## Crystals that contain tantalum and their calculated density, formation energy, shear modulus and minimum optical phonon frequency

Calculated values of the density, formation energy, shear modulus and minimum optical phonon frequency are reported for 11 crystals that contain tantalum. All calculations were performed with the unnamed code at the PBEsol level.

| crystal | density (g/cm³) | formation energy (eV/atom) | shear modulus (GPa) | min. optical phonon at Γ (cm⁻¹) |
|---|---|---|---|---|
| LiTa2AgTe6 (C2/m) | 8.4 | −0.3597 | 28.4 | −45.12 |
| Zr2TaSiC4 (P3m1) | 6.5 | −0.0308 | 50.6 | 52.68 |
| Ta2CuRu (I4/mmm) | 14.6 | −0.0713 | 60.3 | 109.63 |
| Ta3Co2Cu (P4/mmm) | 14.4 | −0.0467 | 63.4 | 75.79 |
| TiTaW (Imma) | 13.7 | −0.0115 | 66.6 | 109.35 |
| TaNiIr (Pnma) | 16.9 | −0.3185 | 66.7 | 65.84 |
| Sr4TaRhO8 (C2/m) | 6.5 | −2.6407 | 76.0 | −121.34 |
| Ti3TaAl2N2 (P3m1) | 6.5 | −1.1714 | 122.9 | 88.81 |
| HfTa3CN3 (Pm-3m) | 14.9 | −1.1762 | 172.1 | 106.05 |
| Ti2TaNbN4 (Cmmm) | 8.9 | −1.5391 | 183.7 | 121.89 |
| Ta3VN4 (P-6m2) | 13.3 | −1.3024 | 253.3 | 106.60 |

With 253.3 GPa, the shear modulus of Ta3VN4 is the highest in the set. The lowest shear modulus, 28.4 GPa, is calculated for LiTa2AgTe6. A higher formation energy is generally accompanied by a lower shear modulus, although the trend is not strict. An exception is provided by TiTaW and LiTa2AgTe6: TiTaW has the higher formation energy (−0.0115 eV/atom against −0.3597 eV/atom), yet its shear modulus is higher (66.6 GPa against 28.4 GPa). For the 4 crystals that contain nitrogen, the shear modulus averages 183.0 GPa, against 58.9 GPa for all other entries. In the table, imaginary phonon frequencies are reported as negative values. Their presence shows that the structure is not stable in the given form. It is not shown by such calculations that all of these crystals can be produced, and several are known only from theory.